### Point defects in crystals that contain arsenic: calculated outward shift of the neighbours, density of states near the Fermi level, maximum shift of a host atom and defect formation energy

The table below lists the outward shift of the neighbours, density of states near the Fermi level, maximum shift of a host atom and defect formation energy of 10 point defects in crystals that contain arsenic, which I calculated with r2SCAN in VASP.

| crystal | crystal structure | defect | mean outward shift of neighbours (Å) | DOS within 0.4 eV of the Fermi level (states/eV per atom) | max. shift of a host atom (Å) | defect formation energy (eV) |
|---|---|---|---|---|---|---|
| TaNbAsP | Cm | P-on-As antisite (next to 2 Nb and 4 Ta), cell of 24 atoms | -0.044 | 0.2 | 0.048 | -0.7 |
| CdPd5As | P4/mmm | Pd vacancy (12-fold site), cell of 27 atoms | -0.019 | 0.3 | 0.059 | 1.3 |
| Nb2AsC | P6_3/mmc | Nb vacancy, cell of 31 atoms | -0.011 | 0.3 | 0.093 | 3.2 |
| CdSnAs2 | R-3m | As-on-Sn antisite, cell of 28 atoms | -0.091 | 0.5 | 0.094 | 0.6 |
| BaRu2As2 | I4/mmm | Ru vacancy, cell of 24 atoms | -0.108 | 0.4 | 0.117 | 1.2 |
| Rh2As | antifluorite | As-on-Rh antisite, cell of 24 atoms | 0.132 | 0.3 | 0.132 | 1.8 |
| SbAs | R3m | Sb vacancy, cell of 31 atoms | -0.014 | 0.3 | 0.142 | 1.4 |
| Ga2AsN | R3m | Ga-on-As antisite, cell of 28 atoms | -0.020 | 0.2 | 0.145 | 1.3 |
| CaPd2As2 | I4/mmm | As-on-Ca antisite, cell of 25 atoms | -0.012 | 0.4 | 0.180 | 3.9 |
| SrPd2AsP | I4mm | P vacancy, cell of 24 atoms | 0.398 | 0.4 | 0.512 | 1.5 |

The defect formation energy ranges from -0.7 eV for the P-on-As antisite in TaNbAsP to 3.9 eV for the As-on-Ca antisite in CaPd2As2. The data show a positive link between outward shift of the neighbours and defect formation energy, although some crystals may not follow it. Not every crystal fits. Compared with the As-on-Ca antisite in CaPd2As2, the P vacancy in SrPd2AsP has a larger outward shift of the neighbours (0.398 Å versus -0.012 Å) but a lower defect formation energy (1.5 eV versus 3.9 eV). The P-on-As antisite in TaNbAsP and the Ru vacancy in BaRu2As2 are a second exception: the P-on-As antisite in TaNbAsP has the larger outward shift of the neighbours (-0.044 Å against -0.108 Å), yet its defect formation energy of -0.7 eV is lower than the 1.2 eV of the Ru vacancy in BaRu2As2.

The defects are neutral, and their energies are for atoms exchanged with the pure elements.